## Point defects in crystals that contain silicon: density of states near the Fermi level, distance to the site's neighbours and change in volume per atom

The density of states near the Fermi level, distance to the site's neighbours and change in volume per atom of 14 point defects in crystals that contain silicon were calculated with PBE in Quantum ESPRESSO 7.5 and are tabulated below.

| crystal | crystal structure | defect | DOS within 0.4 eV of the Fermi level (states/eV per atom) | mean distance to neighbours (Å) | change in volume (%) |
|---|---|---|---|---|---|
| Cr3Si | Pm-3n | 25% As | 0.75 | 2.55 | 1.23 |
| LaSi | Cmcm | 12.5% Zr | 0.69 | 3.37 | −4.01 |
| HfNi2Si2 | I4/mmm | Zr-doped, cell of 25 atoms | 0.55 | 2.99 | 0.34 |
| ZrTaSi2 | R-3m | Hf-doped, cell of 28 atoms | 0.51 | 2.67 | −0.14 |
| ZrHfTa2Si4 | Pmm2 | 12.5% Nb, +2% biaxial strain in the (001) plane | 0.46 | 2.88 | −0.05 |
| TiSi | Pnma | 6.25% Sc | 0.44 | 2.68 | 1.21 |
| NiPtSi2 | Pmn2_1 | 25% In | 0.39 | 2.84 | 10.75 |
| Ta2NbSiC2 | I4mm | Ti-doped, cell of 30 atoms | 0.32 | 2.15 | −0.58 |
| NiSi | Pnma | 25% Fe | 0.31 | 2.49 | −1.11 |
| TiTaSi4 | F222 | 25% Nb | 0.29 | 2.71 | 0.12 |
| NiRuSi4 | P4/mmm | Pt-doped, cell of 24 atoms | 0.28 | 2.50 | 1.01 |
| NiSi2 | fluorite | Mn-doped, cell of 24 atoms | 0.25 | 2.31 | −1.00 |
| TiTaSi2C4 | P3m1 | Pb-doped, cell of 32 atoms | 0.23 | 2.23 | 2.16 |
| Si3C | C2/m | 12.5% B | 0.10 | 1.69 | 0.29 |

Density of states near the Fermi level and distance to the site's neighbours tend to rise together, a higher density of states near the Fermi level mostly going with a larger distance to the site's neighbours. Although the density of states near the Fermi level of Cr3Si with 25% As is higher than that of ZrHfTa2Si4 with 12.5% Nb (0.75 states/eV per atom against 0.46 states/eV per atom), its distance to the site's neighbours is smaller (2.55 Å against 2.88 Å). Si3C with 12.5% B has the smallest distance to the site's neighbours (1.69 Å), and LaSi with 12.5% Zr the largest (3.37 Å).